Computed bulk modulus, transverse speed of sound and maximum zone-centre phonon frequency without LO shift: crystals of two elements

In this example we computed the bulk modulus, transverse speed of sound and maximum zone-centre phonon frequency without LO shift of 12 crystals of two elements. Every calculation used PET-OMat-S and was run in UPET.

\begin{tabular}{lrrrr}
\hline
crystal & structure & bulk modulus (GPa) & transverse speed of sound (km/s) & max. phonon at Γ, no LO shift (cm⁻¹) \\
\hline
Ni4N & Pm-3m & 201.4 & 2.825 & 552 \\
Al3Rh5 & Cmmm & 196.6 & 2.974 & 358 \\
Hf5S4 & I4/m & 102.0 & 2.383 & 299 \\
Fe4Ni & Fmmm & 150.5 & 2.679 & 295 \\
Ge15Pb & P3m1 & 50.2 & 2.512 & 269 \\
Cu8Pt & I4/mmm & 152.7 & 2.206 & 229 \\
NbW3 & Cmmm & 261.9 & 2.568 & 225 \\
MnPt & P4/mmm & 141.7 & 2.212 & 208 \\
Co4Pt5 & I4/mmm & 180.0 & 2.270 & 202 \\
CdSe & wurtzite & 45.2 & 1.726 & 174 \\
ScCd & CsCl type & 65.5 & 2.354 & 166 \\
CdSe & rock salt & 61.8 & 2.120 & 79 \\
\hline
\end{tabular}

- When we sorted the crystals by transverse speed of sound, the maximum zone-centre phonon frequency without LO shift mostly rose along with it: where the transverse speed of sound was higher, the maximum zone-centre phonon frequency without LO shift was usually higher too.
- Not all crystals followed this. Compared with Cu8Pt, ScCd had a higher transverse speed of sound, 2.354 km/s against 2.206 km/s, and still a lower maximum zone-centre phonon frequency without LO shift, 166 cm⁻¹ against 229 cm⁻¹.
- We split the table into two groups. The 3 crystals that contain cadmium had a mean maximum zone-centre phonon frequency without LO shift of 140 cm⁻¹, and the rest had a mean of 293 cm⁻¹.